### Density and Young's modulus calculated for crystals that contain arsenic

This table reports the density and Young's modulus of 7 crystals that contain arsenic, calculated with PBEsol using the unnamed code.

\begin{tabular}{lrrr}
\hline
crystal & structure & density (g/cm³) & Young's modulus (GPa) \\
\hline
Cd2SiGeAsP3 & P1 & 4.6 & 93.7 \\
Al3Ga3As4P2 & P1 & 4.1 & 109.9 \\
Ga3As2N & Imm2 & 5.7 & 130.8 \\
K2ZnCdAs2 & P-6m2 & 4.0 & 48.2 \\
Ga5As4P & Imm2 & 5.1 & 112.0 \\
AlGaIn3As5 & Cm & 5.2 & 80.6 \\
Nb2AsP & Imm2 & 7.4 & 271.5 \\
\hline
\end{tabular}

Across the table, the density ranges from 4.0 g/cm³ for K2ZnCdAs2 to 7.4 g/cm³ for Nb2AsP. There is a general tendency for the density to be higher where the Young's modulus is higher. This does not hold for Al3Ga3As4P2 compared with AlGaIn3As5. With a higher Young's modulus, 109.9 GPa versus 80.6 GPa, Al3Ga3As4P2 nonetheless has a lower density, 4.1 g/cm³ versus 5.2 g/cm³.